## A computational survey of surface energy and work function in films with (001) faces

This table lists 20 films with (001) faces together with their surface energy and work function, each computed with PBE as implemented in SIESTA.

| crystal | crystal structure | film | surface energy (J/m²) | work function (eV) |
|---|---|---|---|---|
| Fe4B3(001) | C2/c | 7.5 Å | 3.51 | 4.3 |
| W2Mo(001) | Fmmm | 20.2 Å | 3.33 | 4.5 |
| Co(001) | fcc | 3.5 Å | 2.77 | 4.3 |
| HfPdSi(001) | Pnma | 15.2 Å | 2.45 | 3.5 |
| NbV2Si6(001) | C222 | 6.4 Å | 2.27 | 4.0 |
| Co2Cu(001) | P2/m | 18.5 Å | 1.98 | 4.7 |
| TaSi2(001) | I4/mmm | 8.2 Å | 1.97 | 4.1 |
| Co2SiGe(001) | P2_1 | 13.6 Å | 1.90 | 4.3 |
| MnO2(001) | rutile | 5.8 Å | 1.55 | 5.6 |
| AuPt3(001) | C2/c | 9.1 Å | 1.53 | 5.5 |
| TiN(001) | rock salt | 14.9 Å | 1.41 | 2.7 |
| VC(001) | rock salt | 12.5 Å | 1.28 | 4.1 |
| CaSi(001) | Cmcm | 5.8 Å | 0.95 | 3.1 |
| CuAuSn2(001) | Pnnm | 8.8 Å | 0.80 | 4.3 |
| LaAs(001) | rock salt | 15.5 Å | 0.62 | 3.4 |
| PdF2(001) | rutile | 6.9 Å | 0.59 | 5.5 |
| NiAsSe(001) | P2_13 | 5.9 Å | 0.57 | 4.8 |
| Ga(001) | Cmce | 11.6 Å | 0.56 | 3.9 |
| AuSn4(001) | Ccce | 6.6 Å | 0.53 | 3.9 |
| PdBi2(001) | C2/m | 22.4 Å | 0.48 | 4.0 |

The surface energy and the work function do not appear to be related in any systematic way here. Of the crystals considered, Fe4B3(001) has the highest surface energy, at 3.51 J/m², whereas PdBi2(001) has the lowest, at 0.48 J/m².